Covered here: 8 crystals of space group Fmmm that contain selenium, each with its mean nearest-neighbour distance and band gap as calculated by PBEsol in VASP.

| crystal | mean nearest-neighbour distance (Å) | band gap (eV) |
|---|---|---|
| Cd2Sn5PbTe6Se2 | 3.021 | 0.00 |
| RbGaTeSe | 2.737 | 1.08 |
| Cd2SnPb5Te6Se2 | 3.058 | 0.00 |
| GaTlSeS | 2.550 | 0.35 |
| Mg2SeS | 2.619 | 2.04 |
| GaTlTeSe | 2.711 | 0.22 |
| SnPb3TeSe2S | 2.991 | 0.00 |
| Rb2Pt3Se4 | 2.722 | 0.94 |

Values of mean nearest-neighbour distance range from 2.550 Å for GaTlSeS up to 3.058 Å for Cd2SnPb5Te6Se2. Band gap and mean nearest-neighbour distance tend to move in opposite directions here: where the band gap is larger, the mean nearest-neighbour distance is usually smaller. For RbGaTeSe (band gap 1.08 eV, mean nearest-neighbour distance 2.737 Å) and GaTlSeS (band gap 0.35 eV, mean nearest-neighbour distance 2.550 Å), the tendency fails: the larger band gap belongs to RbGaTeSe, yet its mean nearest-neighbour distance is larger.